For 11 point defects in crystals that contain silicon, the maximum gap near the Fermi level and maximum atomic spin moment were calculated with PBEsol using Quantum ESPRESSO 7.5, and the results are collected below.

```
crystal     crystal structure                                           defect  max. gap near the Fermi level (eV)  max. spin moment of an atom (μB)
La2Si3N4O3            P-42_1m                                          16.7% B                               2.465                             0.121
NaGaSi2O6                C2/c                       Zn-doped, cell of 40 atoms                               4.285                             0.126
Si2CO6                     C2                                           25% Sb                               2.978                             0.166
ZrSiO4                   Imm2  25% Sb, −1.5% biaxial strain in the (110) plane                               2.856                             0.198
Zn4SiGeO8                P3m1                        N-doped, cell of 28 atoms                               1.485                             0.333
Hf3Si3N8                   R3                        C-doped, cell of 28 atoms                               1.600                             0.382
Si3N4                  P6_3/m        close pair of C dopants, cell of 28 atoms                               2.480                             0.394
Si5GeN8                   I-4       Si vacancy (site 1 of 2), cell of 27 atoms                               2.944                             0.451
SiO2                   rutile                        N-doped, cell of 24 atoms                               4.352                             0.533
TiSiO4                     P2                        N-doped, cell of 36 atoms                               2.668                             0.554
ZnSiO3                   C2/m                 O interstitial, cell of 31 atoms                               2.631                             1.114
```

Knowing the maximum atomic spin moment of a crystal here says little about its maximum gap near the Fermi level. Values of maximum gap near the Fermi level range from 1.485 eV for N-doped Zn4SiGeO8 to 4.352 eV for N-doped SiO2.